For 6 yttrium-doped crystals, the maximum gap near the Fermi level, change in volume per atom and distance to the site's neighbours were calculated with r2SCAN+rVV10 in the unnamed plane-wave code and are given in the table.

```
crystal  crystal structure                     defect  max. gap near the Fermi level (eV)  change in volume (%)  mean distance to neighbours (Å)
SrTiO3    cubic perovskite  Y-doped, cell of 40 atoms                                 2.3                   4.6                           2.1179
ScTaO4                P2/c  Y-doped, cell of 24 atoms                                 4.7                   2.3                           2.2371
BaZrO3              I4/mcm  Y-doped, cell of 40 atoms                                 3.9                   1.7                           2.2064
SnS2                P6_3mc  Y-doped, cell of 24 atoms                                 1.1                  -0.5                           2.6912
BaTiO3                P4mm  Y-doped, cell of 40 atoms                                 2.4                  -2.0                           2.7480
Ba3P4                 Fdd2  Y-doped, cell of 28 atoms                                 0.6                  -3.2                           3.0697
```

A tendency is seen for the change in volume per atom to be smaller in crystals whose distance to the site's neighbours is larger. This does not hold for Y-doped ScTaO4 and Y-doped BaZrO3. The distance to the site's neighbours of Y-doped ScTaO4 is larger, 2.2371 Å against 2.2064 Å, while its change in volume per atom is larger, 2.3 % against 1.7 %.